### Crystals of space group P4/nmm that contain sulfur, mean nearest-neighbour distance, density and band gap from calculation

We report calculated mean nearest-neighbour distance, density and band gap for 6 crystals of space group P4/nmm that contain sulfur. Calculations used r2SCAN+rVV10 in VASP.

```
crystal  mean nearest-neighbour distance (Å)  density (g/cm³)  band gap (eV)
LaHS                                    2.64              5.3           0.33
HfSiS                                   2.59              8.0           0.00
LuHS                                    2.43              8.1           0.66
MgSnS2                                  2.58              3.3           0.72
PbS                                     2.84              7.7           0.84
Cd2SeS                                  2.71              6.5           0.16
```

The mean nearest-neighbour distance of PbS, 2.84 Å, is the maximum of the set. The minimum, 2.43 Å, belongs to LuHS. The data give no consistent trend linking mean nearest-neighbour distance to density.